## The density of states near the Fermi level and mean nearest-neighbour distance of films that contain tellurium

Calculations with PBEsol, run in the unnamed code, supply the density of states near the Fermi level and mean nearest-neighbour distance of the 16 films that contain tellurium in the table.

| crystal | crystal structure | film | DOS within 0.2 eV of the Fermi level (states/eV per atom) | mean nearest-neighbour distance (Å) |
|---|---|---|---|---|
| MnCoTeC(100) | Pmn2_1 | 4.4 Å | 0.83 | 1.9866 |
| V2SbTeS(010) | P2_1/m | 8.3 Å | 0.97 | 2.4049 |
| Cu2SiTe3(100) | Imm2 | 8.4 Å | 0.24 | 2.5090 |
| Cu2GeTe3(010) | Imm2 | 18.8 Å | 0.18 | 2.5208 |
| TaTeS(001) | I-4m2 | 15.7 Å | 0.52 | 2.5487 |
| Ti5Te2Se2(110) | C2/m | 13.4 Å | 0.95 | 2.5664 |
| Ag4TeSe5(110) | I4/m | 6.2 Å | 0.59 | 2.6386 |
| NbTe2(010) | C2/m | 7.2 Å | 0.58 | 2.6439 |
| SnSb2Te2S2(10-11) | R-3m | 3.5 Å | 0.40 | 2.6621 |
| Sc5GeTe4(110) | I4/m | 12.9 Å | 0.64 | 2.7360 |
| PtTe(10-10) | NiAs type | 7.3 Å | 0.52 | 2.7416 |
| GeBi2Te2Se2(10-11) | R-3m | 7.1 Å | 0.44 | 2.7594 |
| BaMo3Te3(0001) | P6_3/m | 11.4 Å | 0.59 | 2.7915 |
| ScTe(11-20) | NiAs type | 10.1 Å | 0.87 | 2.8336 |
| Y5Sc10Au3Te12(001) | – | 9 Å, Sc at the surface | 0.81 | 2.8360 |
| Y5AuTe4(001) | I4/m | 9.1 Å | 0.70 | 2.9158 |

The mean nearest-neighbour distance and the density of states near the Fermi level show no clear relation in this table. The density of states near the Fermi level ranges from 0.18 states/eV per atom for Cu2GeTe3(010) to 0.97 states/eV per atom for V2SbTeS(010).